On the transverse speed of sound, Poisson's ratio, longitudinal speed of sound and Young's modulus of crystals that contain indium

Calculated values of the transverse speed of sound, Poisson's ratio, longitudinal speed of sound and Young's modulus are given below for 11 crystals that contain indium. They were obtained with r2SCAN+rVV10, using VASP 6.6.1.

| crystal | structure | transverse speed of sound (km/s) | Poisson's ratio | longitudinal speed of sound (km/s) | Young's modulus (GPa) |
|---|---|---|---|---|---|
| InBi | zinc blende | 1.49 | 0.320 | 2.889 | 41 |
| In3AsP2 | P3m1 | 2.53 | 0.294 | 4.683 | 84 |
| GaIn3P4 | P-43m | 2.90 | 0.277 | 5.233 | 100 |
| Al2In2AsP3 | Pm | 3.15 | 0.281 | 5.702 | 101 |
| La3InO | Pm-3m | 2.44 | 0.259 | 4.278 | 105 |
| In4AsN3 | P-43m | 2.45 | 0.340 | 4.972 | 106 |
| Y3InO | Pm-3m | 2.93 | 0.253 | 5.100 | 132 |
| InN | zinc blende | 2.78 | 0.334 | 5.569 | 142 |
| InN | wurtzite | 2.84 | 0.327 | 5.605 | 148 |
| GaIn3N4 | P-43m | 3.03 | 0.328 | 5.996 | 166 |
| Sc2AlInN4 | Cmmm | 5.26 | 0.216 | 8.748 | 368 |

In general, a higher longitudinal speed of sound is accompanied by a higher transverse speed of sound, although the relation is not strict. The tendency does not hold for InN (zinc blende) and Y3InO. Here InN (zinc blende) has the higher longitudinal speed of sound (5.569 km/s, against 5.100 km/s for Y3InO), but its transverse speed of sound, 2.78 km/s, is lower than the 2.93 km/s found for Y3InO. The transverse speed of sound ranges from 1.49 km/s for InBi to 5.26 km/s for Sc2AlInN4.